Computed values of density, minimum direct gap, maximum zone-centre phonon frequency without LO shift and minimum optical phonon frequency for crystals of space group P-4m2

The following table holds calculated density, minimum direct gap, maximum zone-centre phonon frequency without LO shift and minimum optical phonon frequency for 7 crystals of space group P-4m2. The calculations used PW91 and were run in SIESTA.

\begin{tabular}{lrrrr}
\hline
crystal & density (g/cm³) & minimum direct gap (eV) & max. phonon at Γ, no LO shift (cm⁻¹) & min. optical phonon at Γ (cm⁻¹) \\
\hline
Zn2TeS & 5.0 & 1.09 & 266 & 64.47 \\
Mg2TeS & 3.0 & 1.96 & 298 & 78.47 \\
GaInP2 & 4.3 & 0.72 & 326 & 81.01 \\
Ti2Pt2SiGe & 9.2 & 0.86 & 330 & 110.47 \\
AlInP2 & 3.6 & 1.63 & 407 & 100.40 \\
InBP2 & 4.2 & 0.54 & 630 & 116.13 \\
B2PN & 3.1 & 0.56 & 911 & 411.89 \\
\hline
\end{tabular}

A higher minimum optical phonon frequency is, for the most part, accompanied by a smaller minimum direct gap. Compare Mg2TeS and Zn2TeS: the first has the higher minimum optical phonon frequency, 78.47 cm⁻¹ against 64.47 cm⁻¹, but its minimum direct gap is larger, 1.96 eV against 1.09 eV. No crystal here exceeds Mg2TeS in minimum direct gap, and none falls below InBP2. Volumes calculated with PW91 tend to exceed measured ones a little, so the densities come out slightly low.